## Crystals of space group Cm that contain sulfur: formation energy, band gap and density

The table below lists formation energy, band gap and density for 11 crystals of space group Cm that contain sulfur, calculated with PBEsol in SIESTA 5.4.2.

<table>
<tr><th>crystal</th><th>formation energy (eV/atom)</th><th>band gap (eV)</th><th>density (g/cm³)</th></tr>
<tr><td>Zn6Te3SeS2</td><td>-0.4681</td><td>1.03</td><td>5.2</td></tr>
<tr><td>Ge3SnSe3S5</td><td>-0.2931</td><td>0.00</td><td>4.7</td></tr>
<tr><td>SbAsTe2S</td><td>0.0287</td><td>0.00</td><td>6.0</td></tr>
<tr><td>Hg6Te3SeS2</td><td>-0.2089</td><td>0.00</td><td>7.8</td></tr>
<tr><td>MnCdSeS</td><td>-0.4903</td><td>1.12</td><td>4.8</td></tr>
<tr><td>Mg5HgSe5S</td><td>-1.1066</td><td>1.71</td><td>3.9</td></tr>
<tr><td>ZnAu2SnSe3S</td><td>-0.1230</td><td>0.00</td><td>7.2</td></tr>
<tr><td>Mg4Te2SeS</td><td>-1.0359</td><td>1.58</td><td>3.3</td></tr>
<tr><td>Ge2Sn2Se3S5</td><td>-0.3395</td><td>0.00</td><td>4.7</td></tr>
<tr><td>Hg4Te2SeS</td><td>-0.1826</td><td>0.00</td><td>7.9</td></tr>
<tr><td>Zn2Cd2HgS5</td><td>-0.6017</td><td>1.06</td><td>5.2</td></tr>
</table>

The density of Hg4Te2SeS is the highest in the set (7.9 g/cm³), and that of Mg4Te2SeS is the lowest (3.3 g/cm³). Crystals with a higher density tend to have a higher formation energy as well, though not without exceptions. Compare Zn2Cd2HgS5 with Ge3SnSe3S5: density 5.2 g/cm³ against 4.7 g/cm³, so Zn2Cd2HgS5 has the higher density. Its formation energy, -0.6017 eV/atom, is still lower than the -0.2931 eV/atom of Ge3SnSe3S5.